Volume per atom, elastic constant C44 and elastic constant C11 for a set of crystals of three elements

Calculations with PBE, carried out in GPAW, provide the volume per atom, elastic constant C44 and elastic constant C11 of the 6 crystals of three elements listed in the table below. The column for the mean atomic mass is derived from the formula of each crystal rather than from the calculations.

| crystal | volume per atom (Å³) | mean atomic mass (u) | C44 (GPa) | C11 (GPa) |
|---|---|---|---|---|
| Mn3GaC (Pm-3m) | 11.13 | 49.31 | 93.52 | 436.3 |
| ScPtSb (half-Heusler) | 21.70 | 120.60 | 61.68 | 169.9 |
| AlGaAu (half-Heusler) | 19.06 | 97.89 | 36.23 | 109.8 |
| Li2LaIn (Heusler) | 22.66 | 66.90 | 27.15 | 74.7 |
| Sr2LaIn (Heusler) | 38.22 | 107.24 | 18.85 | 12.4 |
| NaAgTe (P4/nmm) | 26.13 | 86.15 | 11.23 | 56.4 |

A tendency can be observed for the elastic constant C11 to be lower in crystals whose volume per atom is larger, though not without exceptions. The tendency does not hold for ScPtSb and AlGaAu. The volume per atom is 21.70 Å³ for ScPtSb and 19.06 Å³ for AlGaAu, but the elastic constant C11 of ScPtSb, 169.9 GPa, is higher than the 109.8 GPa of AlGaAu. The volume per atom ranges from 11.13 Å³ for Mn3GaC to 38.22 Å³ for Sr2LaIn.